# Notes on degrees of spin polarisation near the Fermi level in crystals that contain titanium

Table of degrees of spin polarisation near the Fermi level, calculated with LDA in FLEUR, covering 17 crystals that contain titanium. These calculations use geometries relaxed earlier with PBE. Unlike the other columns, the mean atomic mass follows from the formula alone.

<table>
<tr><th>crystal</th><th>mean atomic mass (u)</th><th>degree of spin polarisation (%)</th></tr>
<tr><td>TiAl3O6 (R3)</td><td>22.48</td><td>100</td></tr>
<tr><td>TiNbO4 (P-4m2)</td><td>34.13</td><td>67</td></tr>
<tr><td>TiAl2Co2 (I4/mmm)</td><td>43.94</td><td>21</td></tr>
<tr><td>BaTiN2 (P-6m2)</td><td>53.30</td><td>27</td></tr>
<tr><td>TiCo (CsCl type)</td><td>53.40</td><td>3</td></tr>
<tr><td>Ti4CoNiCu2 (P4mm)</td><td>54.52</td><td>15</td></tr>
<tr><td>TiMnCo2 (Heusler)</td><td>55.17</td><td>39</td></tr>
<tr><td>TiCu (NiAs type)</td><td>55.71</td><td>19</td></tr>
<tr><td>TiCo3 (I4/mmm)</td><td>56.17</td><td>47</td></tr>
<tr><td>TiIrO3 (R3c)</td><td>57.62</td><td>5</td></tr>
<tr><td>TiCoCu2 (Pmmm)</td><td>58.47</td><td>19</td></tr>
<tr><td>TiCr2Ge6 (C222)</td><td>65.29</td><td>8</td></tr>
<tr><td>HfTiCoSi2 (I-4m2)</td><td>68.29</td><td>6</td></tr>
<tr><td>TiPbN2 (P-6m2)</td><td>70.77</td><td>18</td></tr>
<tr><td>TiAg (CsCl type)</td><td>77.87</td><td>2</td></tr>
<tr><td>TiCuBi (P6_3/mmc)</td><td>106.80</td><td>2</td></tr>
<tr><td>TiAu (CsCl type)</td><td>122.42</td><td>10</td></tr>
</table>

Mean degree of spin polarisation near the Fermi level: 57 % for the 3 crystals that contain oxygen, 17 % for the rest. Where the mean atomic mass is higher, the degree of spin polarisation near the Fermi level tends to be lower.

Compare TiCoCu2 with TiCo: TiCoCu2 has the higher mean atomic mass (58.47 u against 53.40 u) but the higher degree of spin polarisation near the Fermi level (19 % against 3 %). The same happens with TiPbN2 against TiIrO3. TiPbN2 shows the higher mean atomic mass, 70.77 u to 57.62 u, while its degree of spin polarisation near the Fermi level of 18 % is higher than the 5 % of TiIrO3.